# Calculated distance to the site's neighbours and change in volume per atom of zinc-doped crystals

For 16 zinc-doped crystals, the distance to the site's neighbours and change in volume per atom were computed with PET-OMat-S, using UPET 0.3.1. The results are given in the table.

\begin{tabular}{lrrrr}
\hline
crystal & crystal structure & defect & mean distance to neighbours (Å) & change in volume (\%) \\
\hline
GaAlAs2 & P3m1 & Zn-doped, cell of 36 atoms & 2.47 & -0.18 \\
ZrCdB2O6 & R-3 & Zn-doped, cell of 40 atoms & 1.92 & 1.85 \\
Al2SbP & P-4m2 & Zn-doped, cell of 32 atoms & 2.53 & -0.18 \\
GaBO3 & R-3c & Zn-doped, cell of 40 atoms & 2.13 & 1.63 \\
Ga2Pt & antifluorite & Zn-doped, cell of 24 atoms & 2.64 & -0.15 \\
TaAl2Ni & I-4m2 & Zn-doped, cell of 36 atoms & 2.80 & 0.73 \\
Al3Ni2 & P-3m1 & Zn-doped, cell of 30 atoms & 2.68 & 0.00 \\
Cu & fcc & Zn-doped, cell of 27 atoms & 2.57 & 0.69 \\
Mg2TaPt3 & P4/mmm & Zn-doped, cell of 24 atoms & 2.81 & -0.77 \\
TiTaAlC & P-3m1 & Zn-doped, cell of 32 atoms & 2.99 & 0.08 \\
CuP2 & P2\_1/c & Zn-doped, cell of 24 atoms & 2.46 & 1.36 \\
Cu2O & Pn-3m & Zn-doped, cell of 48 atoms & 1.91 & 0.33 \\
CoPtO2 & R-3m & Zn-doped, cell of 28 atoms & 2.03 & 2.03 \\
CuRhO2 & R-3m & Zn-doped, cell of 28 atoms & 1.93 & 0.84 \\
Ga2CdO4 & spinel & Zn-doped, cell of 28 atoms & 2.14 & 0.88 \\
LiMg7 & P-6m2 & Zn-doped, cell of 32 atoms & 3.12 & -1.41 \\
\hline
\end{tabular}

The distance to the site's neighbours and the change in volume per atom tend to move in opposite directions here: a larger distance to the site's neighbours usually comes with a smaller change in volume per atom. The trend does not hold for Zn-doped TaAl2Ni and Zn-doped GaAlAs2. The distance to the site's neighbours is 2.80 Å for Zn-doped TaAl2Ni and 2.47 Å for Zn-doped GaAlAs2, while the change in volume per atom is 0.73 % and −0.18 % respectively, so the change in volume per atom of Zn-doped TaAl2Ni is larger. Zn-doped LiMg7 has the largest distance to the site's neighbours in the table (3.12 Å), and Zn-doped Cu2O the smallest (1.91 Å). Although the distance to the site's neighbours of Zn-doped ZrCdB2O6 (1.92 Å) is close to that of Zn-doped Cu2O (1.91 Å), their changes in volume per atom differ clearly, at 1.85 % and 0.33 %. Of the crystals in the table, 6 contain oxygen. Their mean distance to the site's neighbours is 2.01 Å, while the others average 2.71 Å.